Calculations with PBE in GPAW provide the electron affinity, band gap and ionisation energy of 14 films that contain arsenic, which are given in the table below. Structural relaxation was carried out beforehand, with r2SCAN.

```
crystal,crystal structure,film,electron affinity (eV),band gap (eV),ionisation energy (eV)
Al2InAs3(11-20),P3m1,8.2 Å,4.00,1.23,5.221
In3AsPN(010),Cm,8.1 Å,4.13,0.85,4.988
AlGaBAs3(11-20),P3m1,7.7 Å,4.13,0.85,4.984
PbSbAsO6(11-20),P312,7.8 Å,4.28,2.56,6.838
KSn2AsBr2(11-20),P-6m2,8.3 Å,3.50,0.63,4.130
AlGa2SbAs2(100),I-4m2,8.2 Å,3.97,0.78,4.758
BaAgAs(11-20),P6_3/mmc,9.0 Å,2.91,0.42,3.329
Al2GaAs3(010),Imm2,18.3 Å,4.03,1.00,5.028
InAs(110),zinc blende,8.6 Å,3.86,0.94,4.801
AlGaInAs3(11-20),P3m1,4.1 Å,3.42,1.81,5.234
In3As2N(100),I-4m2,4.1 Å,4.25,0.30,4.553
Al2SbAs(110),–,"9 Å, As at the surface",4.08,0.92,5.000
Ga3Sb2As(010),Imm2,19.0 Å,4.22,0.32,4.539
Al4GaAs5(010),Cm,4.0 Å,3.66,1.92,5.583
```

Of the crystals listed, PbSbAsO6(11-20) has the highest ionisation energy, 6.838 eV, and BaAgAs(11-20) the lowest, 3.329 eV. On the whole, the crystals with the larger band gap are also those with the higher ionisation energy.

KSn2AsBr2(11-20) and In3As2N(100) form an exception: with band gap values of 0.63 eV and 0.30 eV, the ionisation energy of KSn2AsBr2(11-20) (4.130 eV) is lower than that of In3As2N(100) (4.553 eV). Likewise, InAs(110) has a larger band gap than In3AsPN(010), 0.94 eV as opposed to 0.85 eV, but its ionisation energy of 4.801 eV is lower than that of In3AsPN(010), which is 4.988 eV.